**Band gaps of crystals that contain lead**

Using HSE06@PBE as implemented in GPAW 26.7.0, we computed the band gaps of 10 crystals that contain lead, and the table shows them side by side. All geometries had first been relaxed with PBEsol, a different method from the one used here. Unlike the other columns, the mean atomic mass comes straight from the formula rather than from the calculations.

```
crystal,mean atomic mass (u),band gap (eV)
CsRbSn2Pb2O7 (P3),75.6,3.9
Ba3Ta2PbO9 (P-3m1),75.0,3.9
CsKPb2Br6 (Amm2),106.6,2.6
CsPbCl3 (R3m),89.3,2.5
Rb2PbCl6 (Fm-3m),65.6,2.4
ZnPbS2 (P-4m2),84.2,1.2
HgPb4SeS4 (Cm),123.7,1.0
Pb8Te4Se3S (C2/m),152.3,0.7
Pb3TeSe2 (P2_1/m),151.2,0.7
SnPbTeS (R3m),121.4,0.2
```

Crystals with a higher mean atomic mass tend to have a smaller band gap. CsRbSn2Pb2O7 and Rb2PbCl6 do not fit the pattern. The mean atomic mass of CsRbSn2Pb2O7, 75.6 u, is higher than that of Rb2PbCl6, 65.6 u, but its band gap is larger: 3.9 eV versus 2.4 eV. CsKPb2Br6 and ZnPbS2 also go against the trend: CsKPb2Br6 has the higher mean atomic mass, 106.6 u against 84.2 u, yet its band gap is larger than that of ZnPbS2, 2.6 eV against 1.2 eV. The 3 crystals that contain tellurium have a mean band gap of 0.5 eV, against 2.5 eV for the rest.